Table 1 gives calculated values of volume per atom, formation energy and maximum atomic spin moment for 10 crystals that contain barium. The calculations used PBE+U and were run in VASP. The column of mean atomic masses is derived from the formulas, not from the calculations.

| crystal | structure | volume per atom (Å³) | formation energy (eV/atom) | max. spin moment of an atom (μB) | mean atomic mass (u) |
|---|---|---|---|---|---|
| BaFe4O6 | C2/m | 12.4 | -1.71 | 4.1 | 41.5 |
| BaMn4O9 | Pmmn | 11.9 | -1.99 | 3.3 | 35.8 |
| BaSr4V5O15 | P4/mmm | 12.1 | -2.88 | 1.2 | 39.3 |
| Ba3NiRe2O9 | P6_3/mmc | 13.9 | -2.46 | 1.8 | 65.8 |
| BaSrVO4 | Pna2_1 | 16.3 | -2.98 | 1.0 | 48.6 |
| Ba3V2ZnO9 | P-3m1 | 13.0 | -2.73 | 0.0 | 48.2 |
| BaSrMnO4 | Pna2_1 | 16.9 | -2.56 | 2.9 | 49.1 |
| Ba4Mg3CoF16 | Cm | 15.2 | -3.85 | 2.8 | 41.0 |
| Ba2LaCo3O7 | P1 | 14.3 | -2.33 | 2.6 | 54.0 |
| BaMn4Cr3O12 | R-3 | 10.9 | -2.09 | 3.9 | 35.3 |

BaFe4O6 shows the largest maximum atomic spin moment in the table, with 4.1 μB. Ba3V2ZnO9 lies at the other end, with 0.0 μB. In most cases, a higher formation energy goes with a larger maximum atomic spin moment. The trend does not hold for Ba3V2ZnO9 relative to Ba4Mg3CoF16. The formation energy is higher for Ba3V2ZnO9 (-2.73 eV/atom) than for Ba4Mg3CoF16 (-3.85 eV/atom). The maximum atomic spin moment of Ba3V2ZnO9 (0.0 μB) is nonetheless smaller than that of Ba4Mg3CoF16 (2.8 μB). A mean maximum atomic spin moment of 0.7 μB is found for the 3 crystals that contain vanadium. The other crystals give a mean of 3.1 μB.